### Computed formation energy, density and mean nearest-neighbour distance of crystals of space group C2/m that contain sulfur

For 11 crystals of space group C2/m that contain sulfur, we calculated formation energy, density and mean nearest-neighbour distance with PBE as implemented in VASP 6.6.1, and the results are collected below.

| crystal | formation energy (eV/atom) | density (g/cm³) | mean nearest-neighbour distance (Å) |
|---|---|---|---|
| AgPS3 | -0.17 | 3.092 | 2.1577 |
| Hf5S2N5 | -1.60 | 9.835 | 2.2359 |
| Ni5S8 | -0.26 | 4.522 | 2.2657 |
| MnPtS2 | -0.36 | 7.170 | 2.3943 |
| HfTiMo2S8 | -0.94 | 4.790 | 2.4422 |
| LaPb2PS6 | -0.57 | 5.352 | 2.4566 |
| CsLi2AuS2 | -0.94 | 3.472 | 2.5218 |
| CsLiAu2S2 | -0.78 | 5.073 | 2.5513 |
| AuSbS2 | 0.00 | 7.224 | 2.6296 |
| Ge2Te2SeS | -0.03 | 5.346 | 2.6397 |
| Sn5SeS4 | -0.41 | 5.203 | 2.9114 |

The mean nearest-neighbour distance and the density appear to vary independently across this table. The mean nearest-neighbour distance hardly separates Hf5S2N5 (2.2359 Å) from Ni5S8 (2.2657 Å), while the density does: 9.835 g/cm³ for Hf5S2N5, 4.522 g/cm³ for Ni5S8. Looking at the density, Hf5S2N5 sits at the top with 9.835 g/cm³, while AgPS3 is at the bottom with 3.092 g/cm³.